Calculated volume per atom and formation energy of crystals of three elements

The volume per atom and formation energy given here for 10 crystals of three elements are calculated values, obtained with PBEsol in VASP 6.6.1. Unlike the other columns, the mean atomic mass is derived directly from the formula rather than calculated.

```
crystal   structure  volume per atom (Å³)  mean atomic mass (u)  formation energy (eV/atom)
InAu3Bi2     I4/mmm                  24.1                   187                      −0.026
CsW2P2       I4/mmm                  22.4                   113                      −0.266
BaCu2S2      I4/mmm                  18.3                    66                      −1.011
Co3Ni3N2       P312                   9.3                    48                      −0.057
ScAgGe        P-62m                  17.9                    75                      −0.635
CuAg2Sn        P3m1                  17.6                    99                       0.163
K3SbS4        I-43m                  28.2                    46                      −0.889
HfTa3Si2       Fmm2                  16.3                   130                      −0.643
MnFeSn4        I422                  18.4                    98                      −0.065
TaPt2Te6       C2/m                  25.8                   149                      −0.273
```

The volume per atom and the formation energy vary largely independently of each other in the table. Among the crystals listed, K3SbS4 has the largest volume per atom, at 28.2 Å³, and Co3Ni3N2 the smallest, at 9.3 Å³. ScAgGe and CuAg2Sn have nearly the same volume per atom (17.9 Å³ and 17.6 Å³), but clearly different values of formation energy (−0.635 eV/atom and 0.163 eV/atom).